**Band gaps of crystals that contain barium**

I ran MS2 calculations in VASP for 12 crystals that contain barium and collected their band gaps in the table below. The crystal structures were relaxed beforehand with PBE. I derived the mean atomic mass from each formula. It is not an output of the calculations.

```
crystal                    mean atomic mass (u)  band gap (eV)
Ba3Cd2Bi3 (P-4m2)                        157.97          0.000
BaO2 (I4/mmm)                             56.44          2.660
BaCdPbO4 (I4mm)                           74.42          0.226
Ba2Hf2Te3Se3 (P-6m2)                     125.14          0.000
Ba2TaSbO6 (P4/mmm)                        67.34          0.000
BaSrTi2O6 (Imm2)                          41.67          2.477
Ba4CaO5 (I4/mmm)                          66.94          2.257
BaNi2As2 (C2/m)                           80.91          0.000
BaHfAl2O6 (R32)                           46.58          3.264
BaCaZr2O6 (Cmmm)                          45.59          3.402
BaTaO3 (cubic perovskite)                 73.26          0.000
Ba2ScTaO6 (Amm2)                          59.66          1.677
```

Crystals with a larger band gap tend to have a lower mean atomic mass, though not in every case. One exception is BaCdPbO4: its band gap is larger than that of Ba2TaSbO6 (0.226 eV against 0.000 eV), yet its mean atomic mass is higher (74.42 u against 67.34 u). A further counterexample is BaHfAl2O6 compared with BaSrTi2O6. The band gap of BaHfAl2O6 is larger (3.264 eV vs. 2.477 eV), while its mean atomic mass of 46.58 u is higher than the 41.67 u I computed for BaSrTi2O6.

Some of these crystals exist only on paper, and calculations like these do not show which of them can be made.